**Computed mean nearest-neighbour distance, work function, surface energy and density of states near the Fermi level for films with (100) faces**

The table lists 11 films with (100) faces with their mean nearest-neighbour distance, work function, surface energy and density of states near the Fermi level. All values were calculated with PBEsol in Quantum ESPRESSO 7.5.

| crystal | crystal structure | film | mean nearest-neighbour distance (Å) | work function (eV) | surface energy (J/m²) | DOS within 0.2 eV of the Fermi level (states/eV per atom) |
|---|---|---|---|---|---|---|
| IrRu3(100) | Imm2 | 5.4 Å | 2.53 | 4.7 | 3.805 | 1.44 |
| NiPtMo(100) | Imm2 | 4.0 Å | 2.46 | 5.0 | 2.747 | 1.24 |
| MgSc2V2Cd(100) | Cmmm | 5.7 Å | 2.67 | 3.3 | 1.370 | 1.11 |
| TiRuO4(100) | P-42_1m | 9.3 Å | 1.87 | 6.4 | 1.333 | 0.69 |
| IrO2(100) | rutile | 17.9 Å | 1.95 | 6.1 | 2.252 | 0.66 |
| TiTaRu2(100) | Pmma | 4.4 Å | 2.52 | 4.5 | 2.418 | 0.63 |
| SnPb(100) | Pmma | 7.1 Å | 2.93 | 4.2 | 0.425 | 0.46 |
| WMoSi2Ge2(100) | C2/m | 16.0 Å | 2.60 | 4.5 | 2.189 | 0.44 |
| NiPdSi2(100) | Pmn2_1 | 10.2 Å | 2.30 | 4.8 | 1.796 | 0.38 |
| Li2Sn5(100) | P4/mbm | 15.2 Å | 2.97 | 3.8 | 0.539 | 0.35 |
| Hg(100) | I4/mmm | 13.3 Å | 3.16 | 4.6 | 0.365 | 0.20 |

- The mean nearest-neighbour distance and the work function tend to move in opposite directions. A larger mean nearest-neighbour distance usually comes with a smaller work function.
- Hg(100) and MgSc2V2Cd(100) break the tendency. With 3.16 Å, Hg(100) has a larger mean nearest-neighbour distance than MgSc2V2Cd(100), which has 2.67 Å. Yet the work function of Hg(100), 4.6 eV, is larger than that of MgSc2V2Cd(100), 3.3 eV.
- At the top of the range in mean nearest-neighbour distance is Hg(100), with 3.16 Å. At the bottom is TiRuO4(100), with 1.87 Å.